### Computed ionisation energy, surface energy and band gap for a set of films with (11-20) faces

We calculated the ionisation energy, surface energy and band gap of 9 films with (11-20) faces at the PBE level with CP2K 2026.2. The values are listed in the table below.

| crystal | crystal structure | film | ionisation energy (eV) | surface energy (J/m²) | band gap (eV) |
|---|---|---|---|---|---|
| Na2TaNbO6(11-20) | R-3 | 5.5 Å | 6.0 | 0.711 | 3.51 |
| ZnHgS2(11-20) | P3m1 | 3.9 Å | 6.0 | 0.150 | 2.29 |
| MgCdSeS(11-20) | R3m | 8.4 Å | 6.2 | 0.390 | 2.17 |
| MgSnAs2(11-20) | R3m | 4.3 Å | 5.6 | 0.393 | 1.31 |
| AlGaIn2N4(11-20) | P3m1 | 5.1 Å | 5.2 | 1.377 | 0.61 |
| Al2Ga3P5(11-20) | R3m | 5.8 Å | 5.7 | 0.867 | 0.56 |
| Y2ScAlN4(11-20) | R3m | 4.9 Å | 3.3 | 2.302 | 0.42 |
| SiGe2Pb(11-20) | P3m1 | 4.2 Å | 4.7 | 0.555 | 0.39 |
| GaInSbAs(11-20) | R3m | 6.6 Å | 4.8 | 0.453 | 0.35 |

- Across the table, the ionisation energy is highest for MgCdSeS(11-20) (6.2 eV) and lowest for Y2ScAlN4(11-20) (3.3 eV).
- On the whole, the ionisation energy tends to be higher where the band gap is larger.
- A comparison of Y2ScAlN4(11-20) and GaInSbAs(11-20) runs against this tendency. Y2ScAlN4(11-20) has the larger band gap of the two (0.42 eV against 0.35 eV), while its ionisation energy (3.3 eV) is lower than that of GaInSbAs(11-20) (4.8 eV).